The density and volume per atom of crystals of space group Cm

The following table summarises calculated density and volume per atom for 18 crystals of space group Cm, obtained with PBE in the unnamed code. The column for the mean atomic mass requires no calculation, as its values are determined by the chemical formula alone.

| crystal | density (g/cm³) | mean atomic mass (u) | volume per atom (Å³) |
|---|---|---|---|
| NiO | 6 | 37 | 10 |
| Ga2TlBSb4 | 6 | 105 | 29 |
| GaP | 4 | 50 | 21 |
| Zr2S3 | 5 | 56 | 20 |
| Al8N7 | 3 | 21 | 11 |
| RbP2N2 | 3 | 35 | 22 |
| B3O2 | 2 | 13 | 10 |
| SrTiO3 | 5 | 37 | 12 |
| Sn3PbS4 | 6 | 86 | 26 |
| MoH6 | 3 | 15 | 8 |
| InGe3O3 | 5 | 54 | 19 |
| Sc3Al5N8 | 3 | 24 | 12 |
| Sc5Al11N16 | 3 | 23 | 12 |
| Si7Ge | 3 | 34 | 21 |
| Zn2Be5Cd2HgTe10 | 6 | 94 | 28 |
| Pd3IrGe | 13 | 117 | 15 |
| MgH2 | 2 | 9 | 9 |
| Al2BN3 | 3 | 18 | 10 |

Of the crystals listed, Ga2TlBSb4 has the largest volume per atom (29 Å³), while the smallest volume per atom belongs to MoH6 (8 Å³). On the whole, the mean atomic mass follows the volume per atom, with crystals of larger volume per atom mostly showing a higher mean atomic mass. A counterexample is provided by RbP2N2, whose volume per atom of 22 Å³ is larger than the 15 Å³ of Pd3IrGe, while its mean atomic mass of 35 u is lower than that of Pd3IrGe, which is 117 u. The 4 crystals that contain aluminium have a mean volume per atom of 11 Å³, while the mean for the remaining crystals is 18 Å³.